## Calculated density and minimum direct gap of crystals that contain tin

The following table gives calculated values for 19 crystals that contain tin: the density and minimum direct gap, obtained with r2SCAN+SOC in the unnamed code.

\begin{tabular}{lrrr}
\hline
crystal & structure & density (g/cm³) & minimum direct gap (eV) \\
\hline
LiGaSnS4 & I-4 & 3.3 & 2.747 \\
SnO2 & Pbca & 6.6 & 2.035 \\
SnS & rock salt & 5.1 & 0.167 \\
Cu2ZnSnS4 & P-42m & 4.6 & 0.259 \\
Cu2ZnSnS4 & I-42m & 4.6 & 0.319 \\
HfSnO4 & I4\_1/amd & 7.7 & 3.134 \\
Si5SnN8 & Pm & 3.9 & 3.710 \\
Cu2ZnSnS4 & P-42c & 4.6 & 0.448 \\
Cs2SnBr6 & Fm-3m & 4.3 & 1.726 \\
Sr2HfSnO6 & Fm-3m & 6.9 & 4.866 \\
CdHgSnSe3 & P3m1 & 5.8 & 0.794 \\
Si5SnC6 & P3m1 & 4.1 & 2.948 \\
ZnSnN2 & Pna2\_1 & 6.5 & 0.532 \\
GaAuSnS4 & I-4 & 5.2 & 1.154 \\
TiSnPb2O6 & Fm-3m & 8.8 & 2.809 \\
Si2SnO6 & C222 & 3.1 & 4.009 \\
Cu2ZnSnS4 & I-4 & 4.6 & 0.468 \\
Ti3SnC4 & P-43m & 4.7 & 1.702 \\
SnO2 & rutile & 6.9 & 1.777 \\
\hline
\end{tabular}

The minimum direct gap ranges from 0.167 eV for SnS to 4.866 eV for Sr2HfSnO6. In this table, the minimum direct gap and the density show no clear relation to each other. If we take only the 3 crystals that contain silicon, the mean minimum direct gap is 3.556 eV. The crystals outside this group give a mean of 1.559 eV. Not all of these crystals are known to exist outside of calculations, and results of this kind do not decide whether they can be made.